Calculated density of states near the Fermi level and defect formation energy of nitrogen interstitials

The 11 nitrogen interstitials in the following table are characterised by their density of states near the Fermi level and defect formation energy, each value being the result of a calculation with PBEsol in Quantum ESPRESSO 7.5.

```
crystal   crystal structure                                                                    defect  DOS within 0.4 eV of the Fermi level (states/eV per atom)  defect formation energy (eV)
WN                 P6_3/mmc                                          N interstitial, cell of 33 atoms                                                      0.337                           5.0
Ir3W               P6_3/mmc                                          N interstitial, cell of 25 atoms                                                      0.598                           3.0
ZrHfN2                P-3m1                                          N interstitial, cell of 33 atoms                                                      0.252                           2.9
WSi2                 I4/mmm                                          N interstitial, cell of 28 atoms                                                      0.154                           2.7
Zr3HfCN3                R3m                                          N interstitial, cell of 33 atoms                                                      0.264                           2.6
W2B                  I4/mcm                                          N interstitial, cell of 25 atoms                                                      0.514                           2.1
ZnCu2                I4/mmm                                          N interstitial, cell of 28 atoms                                                      0.277                           1.9
Cu                      hcp  N interstitial, +2% biaxial strain in the (0001) plane, cell of 37 atoms                                                      0.295                           1.3
TiH2               fluorite                                          N interstitial, cell of 49 atoms                                                      0.439                          -0.1
Al5Ag2                 R-3m                                          N interstitial, cell of 29 atoms                                                      0.339                          -0.9
Mg14SiSb              P-6m2                                          N interstitial, cell of 33 atoms                                                      0.370                          -1.6
```

The defect formation energy and the density of states near the Fermi level of these crystals do not appear to be related in any clear way.

Only neutral defects are treated, and each energy is for atoms exchanged with the pure elements.